Using VASP at the PBEsol level, we have calculated the density of states near the Fermi level and net spin moment per atom of 7 crystals that contain manganese. The results are collected in the table below. Calculations of this sort leave open whether every crystal here can be made, and some remain purely theoretical.

| crystal | structure | DOS within 0.2 eV of the Fermi level (states/eV per atom) | net moment per atom (μB) |
|---|---|---|---|
| MnWB8 | P2/m | 0.2 | 0.1 |
| MnCo3Pd2Pt2 | Pmmm | 1.5 | 1.1 |
| YMnAl | P4/nmm | 0.9 | 0.8 |
| Mn2Fe2N | Cmmm | 1.3 | 1.5 |
| Li2MnCoO4 | I-4m2 | 0.3 | 0.5 |
| Mn2Zn2SbAs | P4mm | 0.7 | 0.0 |
| MnCo2Pd | P2_1/m | 1.4 | 0.6 |

MnCo3Pd2Pt2 shows the highest density of states near the Fermi level of the set (1.5 states/eV per atom). At the other end lies MnWB8, with 0.2 states/eV per atom. In broad terms, the net spin moment per atom tends to be larger where the density of states near the Fermi level is higher. MnCo3Pd2Pt2 and Mn2Fe2N run counter to this tendency. The density of states near the Fermi level of MnCo3Pd2Pt2 (1.5 states/eV per atom) exceeds that of Mn2Fe2N (1.3 states/eV per atom), whereas the net spin moment per atom of MnCo3Pd2Pt2 (1.1 μB) is smaller than that of Mn2Fe2N (1.5 μB).